This table presents the elastic constant C13 and transverse speed of sound of 9 crystals that contain strontium. The values were computed with SevenNet-l3i5 using SevenNet 0.13.0.

```
crystal,structure,C13 (GPa),transverse speed of sound (km/s)
Sr3ZrTi2O9,P-3m1,103.59,4.2
BaSr2O3,P-3m1,47.96,3.0
SrCaW2O8,I-4,40.47,2.1
Sr4Al3GaGe4,P-6m2,22.92,2.3
Sr2TaRuO6,P4/mmm,105.27,3.2
Sr3ZrRuO7,I4mm,80.24,3.5
Sr3LiNbO6,R-3c,43.42,3.1
Sr2NiCuAs2,P-6m2,35.66,2.3
SrZrI2,P-3m1,27.40,2.0
```

A higher transverse speed of sound is usually accompanied by a higher elastic constant C13 in this table. Not every crystal fits. Sr4Al3GaGe4 has a higher transverse speed of sound than SrCaW2O8 (2.3 km/s against 2.1 km/s), but a lower elastic constant C13 (22.92 GPa against 40.47 GPa).